For 18 oxygen vacancies in crystals that contain oxygen, the maximum shift of a host atom and density of states near the Fermi level were calculated with PBEsol in the unnamed plane-wave code, and the table gathers the results.

| crystal | crystal structure | defect | max. shift of a host atom (Å) | DOS within 0.4 eV of the Fermi level (states/eV per atom) |
|---|---|---|---|---|
| CdO | rock salt | O vacancy, cell of 31 atoms | 0.019 | 0.039 |
| WSiGe2O8 | Cmm2 | O vacancy (site 3 of 4), cell of 23 atoms | 0.599 | 0.234 |
| BaSrTa2O6 | P4/mmm | O vacancy (site 3 of 3), cell of 29 atoms | 0.030 | 0.243 |
| Li3FeCo2O6 | C2/m | O vacancy (next to 1 Co, 2 Fe and 3 Li), cell of 35 atoms | 0.155 | 0.278 |
| Re3MoO12 | P4/mmm | O vacancy (site 1 of 4), cell of 31 atoms | 0.197 | 0.280 |
| SrCu2O3 | Cmmm | O vacancy (6-fold site), cell of 35 atoms | 0.121 | 0.330 |
| TiIrO4 | Cmmm | O vacancy (next to 2 Ir and 1 Ti), cell of 23 atoms | 0.102 | 0.421 |
| Cu6SnO8 | Fm-3m | O vacancy, cell of 29 atoms | 0.269 | 0.445 |
| NbVO4 | P2_1/c | O vacancy (next to 2 Nb and 1 V), cell of 35 atoms | 0.128 | 0.455 |
| IrO2 | P4_2/mnm | O vacancy, cell of 23 atoms | 0.208 | 0.469 |
| NbV3O8 | Cmmm | O vacancy (site 2 of 3), cell of 23 atoms | 0.306 | 0.485 |
| CaIrO3 | Cmcm | O vacancy (5-fold site), cell of 29 atoms | 0.118 | 0.503 |
| CsRbOs4O12 | F-43m | O vacancy (site 2 of 2), cell of 35 atoms | 0.282 | 0.535 |
| VO2 | P4_2/mnm | O vacancy, cell of 23 atoms | 0.388 | 0.567 |
| V6O7F5 | Amm2 | O vacancy (site 1 of 3), cell of 35 atoms | 0.292 | 0.573 |
| Ti5Ge3O | P6_3/mcm | O vacancy, cell of 35 atoms | 0.083 | 0.593 |
| Sc3InO | Pm-3m | O vacancy, cell of 34 atoms | 0.024 | 0.750 |
| Zr4O | R-3 | O vacancy (site 2 of 2), cell of 29 atoms | 0.047 | 0.758 |

The O vacancy in CdO has the smallest maximum shift of a host atom in the set, 0.019 Å, while that of the O vacancy in WSiGe2O8 is the largest, at 0.599 Å. There is no obvious trend linking density of states near the Fermi level to maximum shift of a host atom among these crystals.